## Point defects in crystals that contain molybdenum, calculated distance to the site's neighbours and density of states near the Fermi level

Each row gives distance to the site's neighbours and density of states near the Fermi level for one of 11 point defects in crystals that contain molybdenum. The values come from PBE calculations in VASP 6.6.1.

```
crystal    crystal structure                                                                defect  mean distance to neighbours (Å)  DOS within 0.4 eV of the Fermi level (states/eV per atom)
Al5Mo                   R-3c                                                                 25% W                            2.794                                                      0.254
Al10WMo                 P312                                            Si-doped, cell of 36 atoms                            2.786                                                      0.212
Mo                       bcc                                                              3.12% Re                            2.734                                                      0.686
WMoN2               P6_3/mmc                                                                25% Sn                            2.695                                                      0.411
Zr4MoC5                 R-3m                                                              6.67% Se                            2.624                                                      0.176
MoP                  WC type  As-doped, −0.8% biaxial strain in the (0001) plane, cell of 36 atoms                            2.508                                                      0.395
TiMoCS                 P-6m2                                                               12.5% P                            2.506                                                      0.487
Ta2WMoN4               P-6m2                                            Pb-doped, cell of 32 atoms                            2.392                                                      0.396
W3MoN4                 P-6m2                                             F-doped, cell of 24 atoms                            2.389                                                      0.458
Zr3MoN4                P-6m2                                            Hf-doped, cell of 32 atoms                            2.250                                                      0.529
LiInMo3O8               P3m1                                            Ta-doped, cell of 26 atoms                            2.044                                                      0.103
```

For these crystals, the density of states near the Fermi level and the distance to the site's neighbours appear unrelated.